# Results for crystals that contain iron: degree of spin polarisation near the Fermi level, density, density of states near the Fermi level and net spin moment per atom

This table collects 12 crystals that contain iron. Their degree of spin polarisation near the Fermi level, density, density of states near the Fermi level and net spin moment per atom were calculated with VASP 6.6.1 at the LDA level.

| crystal | degree of spin polarisation (%) | density (g/cm³) | DOS within 0.2 eV of the Fermi level (states/eV per atom) | net moment per atom (μB) |
|---|---|---|---|---|
| TiIn2FeO6 (P-6m2) | 64 | 6.35 | 0.5 | 0.23 |
| Li2InFeO4 (I-4m2) | 75 | 5.54 | 0.6 | 0.33 |
| GaFeAg2Te4 (I-4) | 14 | 6.40 | 0.7 | 0.39 |
| ScFe2BiO6 (R3) | 79 | 7.25 | 0.5 | 0.59 |
| NdFeAsO (P4/nmm) | 89 | 8.09 | 2.8 | 0.70 |
| CrFeNi4Pt2 (Pmmm) | 2 | 13.12 | 1.2 | 0.75 |
| Fe3RuPb4 (R3) | 57 | 12.88 | 1.0 | 0.84 |
| Fe3Ge2 (P-6m2) | 34 | 8.25 | 1.0 | 0.90 |
| Fe2CoNi (Pmmm) | 36 | 9.50 | 1.6 | 1.14 |
| FePd (CsCl type) | 85 | 10.34 | 1.5 | 1.63 |
| FeCo (Cmmm) | 46 | 9.11 | 1.2 | 2.02 |
| Fe4Co3Pd (Im-3m) | 75 | 9.36 | 1.2 | 2.02 |

On the whole, density and net spin moment per atom rise together here: a higher density usually comes with a larger net spin moment per atom. One exception is CrFeNi4Pt2. Its density is higher than that of FeCo (13.12 g/cm³ against 9.11 g/cm³), yet its net spin moment per atom is smaller (0.75 μB against 2.02 μB). The same happens with Fe3RuPb4 and Fe4Co3Pd. Although Fe3RuPb4 has a higher density than Fe4Co3Pd (12.88 g/cm³ versus 9.36 g/cm³), its net spin moment per atom of 0.84 μB is smaller than that of Fe4Co3Pd, which is 2.02 μB.

These calculations cover properties, not whether a crystal can be made, and some of the crystals listed are purely hypothetical.